## Data on crystals of space group Cm: volume per atom and band gap

For 10 crystals of space group Cm, the volume per atom and band gap given here were obtained from PBE calculations carried out with VASP 6.6.1.

```
crystal     volume per atom (Å³)  band gap (eV)
YNb                       24.541           0.00
Co2RhRu                   12.425           0.00
AlGaIn2Sb4                33.264           0.00
LaAl2GaSb4                31.202           0.00
TaNbP2                    15.997           0.00
AlIn2AsN2                 17.452           0.00
FeNiB                      8.959           0.00
Nb3As3IBr2                23.895           0.00
Cs4Sb3AsP2                46.236           0.46
Mg3Zn5O8                  12.877           1.67
```

Among the entries, Cs4Sb3AsP2 has the largest volume per atom at 46.236 Å³, while FeNiB has the smallest, at 8.959 Å³. The volume per atom and the band gap show no clear relation to each other in this table. A mean volume per atom of 36.901 Å³ is found for the 3 crystals that contain antimony, against 16.592 Å³ for all other entries.